Calculated outward shift of the neighbours, gap between filled and empty levels and defect formation energy are given for 8 point defects in crystals that contain selenium. The calculations used PBE+D3(BJ) and were run in GPAW.

| crystal | crystal structure | defect | mean outward shift of neighbours (Å) | gap between filled and empty levels (eV) | defect formation energy (eV) |
|---|---|---|---|---|---|
| GaInSeS | P-6m2 | Se-on-S antisite, cell of 32 atoms | 0.04 | 0.6 | 0.21 |
| Bi4Se3 | R-3m | Bi vacancy (next to 6 Se), cell of 27 atoms | 0.07 | 0.0 | 1.07 |
| GaIn3Se4 | P3m1 | In-on-Ga antisite, cell of 32 atoms | 0.13 | 0.4 | 0.05 |
| TiSnSe4 | P3m1 | Se-on-Sn antisite, cell of 24 atoms | -0.03 | 0.0 | 1.38 |
| Ga3InSe2S2 | P3m1 | Se vacancy (next to 3 In), cell of 31 atoms | -0.26 | 0.7 | 1.50 |
| W4TeSe7 | P3m1 | Se vacancy (site 5 of 7), cell of 35 atoms | -0.12 | 0.6 | 3.13 |
| ZrSeS | P3m1 | S-on-Se antisite, cell of 27 atoms | -0.02 | 0.5 | -0.49 |
| Hf3Se2S4 | P3m1 | Se-on-S antisite (site 3 of 4), cell of 36 atoms | 0.03 | 0.4 | 0.59 |

At the upper end of the outward shift of the neighbours range is the In-on-Ga antisite in GaIn3Se4 with 0.13 Å. At the lower end is the Se vacancy in Ga3InSe2S2 with -0.26 Å. Crystals with a higher defect formation energy tend to have a smaller outward shift of the neighbours, though not in every case. The Bi vacancy in Bi4Se3 and the S-on-Se antisite in ZrSeS do not follow this tendency. The Bi vacancy in Bi4Se3 has the higher defect formation energy (1.07 eV against -0.49 eV), but its outward shift of the neighbours (0.07 Å) is larger than that of the S-on-Se antisite in ZrSeS (-0.02 Å). The defects are neutral. Their energies refer to atoms exchanged with the pure elements.